Below are the ionisation energy, electron affinity and band gap for 11 films that contain antimony, calculated with PBE as implemented in GPAW. The crystal structures were relaxed beforehand with PBEsol.

\begin{tabular}{lrrrrr}
\hline
crystal & crystal structure & film & ionisation energy (eV) & electron affinity (eV) & band gap (eV) \\
\hline
B2SbAs(11-20) & R3m & 3.5 Å & 5.11 & 4.1 & 1.02 \\
Al6SbAsP4(010) & Cm & 11.9 Å & 4.98 & 4.3 & 0.63 \\
Al2GaSb3(11-20) & P3m1 & 4.3 Å & 4.83 & 3.5 & 1.35 \\
VGe2Sb(11-20) & R3m & 3.6 Å & 4.69 & 4.4 & 0.31 \\
AlIn2SbAs2(010) & Imm2 & 8.7 Å & 4.67 & 3.9 & 0.72 \\
GaSb(110) & zinc blende & 4.3 Å & 4.61 & 3.6 & 1.01 \\
AlIn2Sb3(11-20) & P3m1 & 9.1 Å & 4.52 & 3.7 & 0.83 \\
Sb2Te2Se(010) & C2/m & 4.2 Å & 4.51 & 3.2 & 1.26 \\
Ga2InBiSb2(11-20) & P3m1 & 4.5 Å & 4.47 & 3.5 & 0.97 \\
CaAlCuSb2(11-20) & P3m1 & 4.4 Å & 4.46 & 3.2 & 1.27 \\
Al4Ga2Bi3Sb3(11-20) & – & 9 Å, Bi at the surface & 4.31 & 3.8 & 0.50 \\
\hline
\end{tabular}

Al2GaSb3(11-20) has the largest band gap in the table at 1.35 eV, while VGe2Sb(11-20) has the smallest at 0.31 eV. The electron affinity and the band gap broadly run against each other here: where the first is larger, the second is usually smaller. This does not hold for B2SbAs(11-20) and AlIn2Sb3(11-20): the electron affinity of B2SbAs(11-20) is larger (4.1 eV compared with 3.7 eV), but its band gap is larger, 1.02 eV against 0.83 eV.